## Lattice parameter a and minimum optical phonon frequency of crystals with the cubic Laves structure

The table lists the lattice parameter a and minimum optical phonon frequency of 18 crystals with the cubic Laves structure. All values were calculated with PET-OMat-S in UPET 0.3.1.

\begin{tabular}{lrr}
\hline
crystal & a (Å) & min. optical phonon at Γ (cm⁻¹) \\
\hline
BaAl2 & 8.54 & 99 \\
SrAl2 & 8.28 & 128 \\
ZrCd2 & 8.04 & 23 \\
CaAl2 & 8.02 & 178 \\
Li2Pb & 8.00 & 53 \\
Zn2Pb & 7.99 & 41 \\
HfMo2 & 7.57 & 137 \\
CaRh2 & 7.56 & 73 \\
MgZn2 & 7.38 & 73 \\
ZrV2 & 7.35 & 101 \\
YCo2 & 7.15 & 114 \\
LuFe2 & 7.13 & 135 \\
MgCu2 & 7.01 & 101 \\
Cu2Ag & 6.95 & 64 \\
Cu2Au & 6.92 & 40 \\
ZrCo2 & 6.90 & 111 \\
NbCo2 & 6.72 & 27 \\
MnCo2 & 6.66 & 144 \\
\hline
\end{tabular}

There is no clear link between the lattice parameter a and the minimum optical phonon frequency here.